**Calculated effective electron mass, effective hole mass and band gap of crystals of four elements**

Calculated values of effective electron mass, effective hole mass and band gap for 17 crystals of four elements are collected in the table. All calculations used r2SCAN and were run in VASP. The crystal structures had been relaxed beforehand with LDA.

```
crystal       structure  electron mass (mₑ)  hole mass (mₑ)  band gap (eV)
YSc2AlN4           Pmmm               0.282           0.391          0.584
LaSc2BiO6         P-3m1               0.527           1.524          1.758
Ge4SN4O              Cm               0.294           2.101          3.233
HfGeSn2O8          Cmm2               0.305           1.578          2.763
Zn2SiGeP4           I-4               0.476           0.271          1.313
YGaBiN3            P3m1               0.177           0.333          0.774
Na2TeH2O             Pm               0.307           0.694          1.529
La2Sc2InN5         C2/m               0.394           0.742          0.694
Al3Ga2In3As8         Pm               0.090           0.171          1.277
ZrSnPb2O6          P4mm               0.345           0.674          2.816
HfSi4GeN8           R3m               0.360           0.658          2.125
ScAl2InO6            R3               0.454           1.991          4.315
ScInSi2O7            C2               0.542           2.268          4.467
YSc3InN5             Cm               0.388           0.692          1.104
YScAl2N4           P2/m               0.358           0.482          1.020
AlGa4In3As8          Pm               0.057           0.126          0.849
Zn2Cd2Te3Se         R3m               0.132           0.224          0.763
```

- ScInSi2O7 has the largest effective hole mass in the table, at 2.268 mₑ, and AlGa4In3As8 the smallest, at 0.126 mₑ.
- Ordered by effective hole mass, the crystals fall roughly into the same order of band gap.
- One departure from this trend concerns La2Sc2InN5 and Zn2SiGeP4. Although the effective hole mass of La2Sc2InN5 is larger (0.742 mₑ versus 0.271 mₑ), its band gap is smaller (0.694 eV versus 1.313 eV).
- A mean effective hole mass of 1.547 mₑ is found for the 7 crystals that contain oxygen, compared with 0.409 mₑ for all others.